### Crystals of space group Cm: minimum direct gaps

The minimum direct gaps given here for 6 crystals of space group Cm are computed values. They come from LDA calculations carried out with GPAW. The geometries used here come from an earlier relaxation with PBE. The column for mean atomic mass needs no calculation. The formula of each crystal determines it.

| crystal | mean atomic mass (u) | minimum direct gap (eV) |
|---|---|---|
| Zn2Al3GaO8 | 29.24 | 2.16 |
| Sc2AlGa3N6 | 34.18 | 1.91 |
| Al3GaIn2N6 | 38.70 | 1.45 |
| ScInS3 | 51.19 | 0.89 |
| Ga7InAs3P5 | 61.41 | 0.61 |
| Al5InSb6 | 81.69 | 0.64 |

Of all crystals listed, Zn2Al3GaO8 has the largest minimum direct gap (2.16 eV). Ga7InAs3P5 has the smallest minimum direct gap (0.61 eV). There is an inverse tendency between minimum direct gap and mean atomic mass. Crystals with a larger minimum direct gap mostly show a lower mean atomic mass. An example against the trend is Al5InSb6. Its minimum direct gap of 0.64 eV exceeds the 0.61 eV of Ga7InAs3P5. Its mean atomic mass of 81.69 u is nonetheless higher than that of Ga7InAs3P5, which is 61.41 u.